For 7 crystals of space group P4/mmm, the mean nearest-neighbour distance and density were calculated with PBEsol in VASP, and the results are collected in the following table.

```
crystal    mean nearest-neighbour distance (Å)  density (g/cm³)
Mg4SiGe                                   2.74            2.578
LiLaTi2O6                                 2.07            4.892
TaNbO4F2                                  1.95            5.159
Al6Ni5Rh                                  2.49            6.446
ZrCd2SnO6                                 2.18            6.616
TiAl4Ni15                                 2.48            7.858
TlPd5As                                   2.58           11.936
```

For these crystals, knowledge of the mean nearest-neighbour distance gives no clear indication of the density. The mean nearest-neighbour distance ranges from 1.95 Å for TaNbO4F2 to 2.74 Å for Mg4SiGe.